**Worked example: maximum shift of a host atom and outward shift of the neighbours for molybdenum vacancies**

This exercise uses calculated data for 10 molybdenum vacancies. The table gives maximum shift of a host atom and outward shift of the neighbours, obtained with EAM in LAMMPS.

```
crystal  crystal structure                                               defect  max. shift of a host atom (Å)  mean outward shift of neighbours (Å)
WMo8                I4/mmm  Mo vacancy (next to 6 Mo and 2 W), cell of 26 atoms                           0.05                                   0.0
W3Mo                  Cmmm                         Mo vacancy, cell of 35 atoms                           0.06                                   0.0
WMo3                  R-3m                         Mo vacancy, cell of 31 atoms                           0.06                                  -0.1
WMo                   C2/m  Mo vacancy (next to 4 Mo and 4 W), cell of 23 atoms                           0.06                                   0.0
CoMo15               Pm-3m           Mo vacancy (site 1 of 4), cell of 31 atoms                           0.06                                  -0.1
W2Mo             CdI2 type                         Mo vacancy, cell of 26 atoms                           0.07                                  -0.1
TaWMo2             Heusler                         Mo vacancy, cell of 31 atoms                           0.07                                  -0.1
W3Mo5                 Pmmm           Mo vacancy (site 2 of 4), cell of 31 atoms                           0.08                                  -0.1
TaCo6Mo             P4/mmm                         Mo vacancy, cell of 31 atoms                           0.09                                  -0.1
ZrMo2          cubic Laves                         Mo vacancy, cell of 23 atoms                           0.14                                  -0.1
```

For the Mo vacancy in ZrMo2 the maximum shift of a host atom is 0.14 Å, the largest value in the table. For the Mo vacancy in WMo8 it is 0.05 Å, the smallest value. A tendency appears when we sort by the outward shift of the neighbours. As the outward shift of the neighbours becomes larger, the maximum shift of a host atom mostly becomes smaller.